For this comparison I took 7 chlorine-doped crystals and calculated their distance to the site's neighbours and substitution energy with PET-OMAD-S, using UPET.

| crystal | crystal structure | defect | mean distance to neighbours (Å) | substitution energy (eV) |
|---|---|---|---|---|
| KMo3Se3 | P6_3/m | Cl-doped, cell of 28 atoms | 2.6046 | 0.2 |
| TaS2 | – | Cl-doped, sheet, cell of 36 atoms | 2.6477 | -0.4 |
| TaSeS | – | Cl-doped, sheet, cell of 36 atoms | 2.6527 | -0.4 |
| TaNbW2S8 | – | Cl-doped, sheet, cell of 36 atoms | 2.4778 | -0.5 |
| PbTe | NiAs type | Cl-doped, cell of 32 atoms | 3.2670 | -0.8 |
| HfSeS | – | Cl-doped, sheet, cell of 27 atoms | 2.6583 | -0.8 |
| InSbTe3 | – | Cl-doped, sheet, cell of 20 atoms | 3.1383 | -1.0 |

Crystals with a higher substitution energy mostly turn out to have a smaller distance to the site's neighbours. The tendency does not hold for Cl-doped TaS2 compared with Cl-doped TaNbW2S8. Although the substitution energy of Cl-doped TaS2 is higher (-0.4 eV against -0.5 eV), its distance to the site's neighbours, 2.6477 Å, is larger than the 2.4778 Å of Cl-doped TaNbW2S8. The highest substitution energy in the table belongs to Cl-doped KMo3Se3, at 0.2 eV, and the lowest to Cl-doped InSbTe3, at -1.0 eV. All defects here are neutral, and I give their energies for atoms exchanged with the pure elements.